Calculated effective electron mass and minimum direct gap for crystals that contain calcium

The table lists the effective electron mass and minimum direct gap of 11 crystals that contain calcium. All values were calculated with r2SCAN+D3(BJ) in VASP.

```
crystal                    electron mass (mₑ)  minimum direct gap (eV)
Ca2AuP (Heusler)                        0.161                     0.74
RbCa2AsSe (I-4m2)                       0.298                     1.13
CaMg2Bi2 (P-3m1)                        0.292                     1.16
Ca2PbO4 (Pbam)                          0.393                     2.20
Na2CaH2Cl2 (P4/mmm)                     0.631                     3.16
SrCaBr4 (P4/nmm)                        0.373                     4.16
Rb2CaH2Cl2 (P4/mmm)                     0.902                     4.21
Cs2CaH2Cl2 (P4/mmm)                     1.170                     4.36
CaPbF4 (P4/nmm)                         0.643                     4.71
CaH2O2 (P-3m1)                          0.488                     4.97
CsCaF3 (cubic perovskite)               0.451                     8.08
```

At the top of the range in effective electron mass stands Cs2CaH2Cl2, with 1.170 mₑ. At the bottom stands Ca2AuP, with 0.161 mₑ. On the whole, the minimum direct gap is larger in crystals whose effective electron mass is larger. The trend is not without exceptions. One exception is Rb2CaH2Cl2 compared with CsCaF3: Rb2CaH2Cl2 has the larger effective electron mass of the two (0.902 mₑ against 0.451 mₑ), yet its minimum direct gap is smaller (4.21 eV against 8.08 eV). Cs2CaH2Cl2 and CaH2O2 also go against the tendency. Cs2CaH2Cl2 has the larger effective electron mass (1.170 mₑ against 0.488 mₑ). Yet its minimum direct gap is smaller than that of CaH2O2: 4.36 eV against 4.97 eV. A mean effective electron mass of 0.901 mₑ is obtained for the 3 crystals that contain chlorine. The remaining crystals give 0.387 mₑ.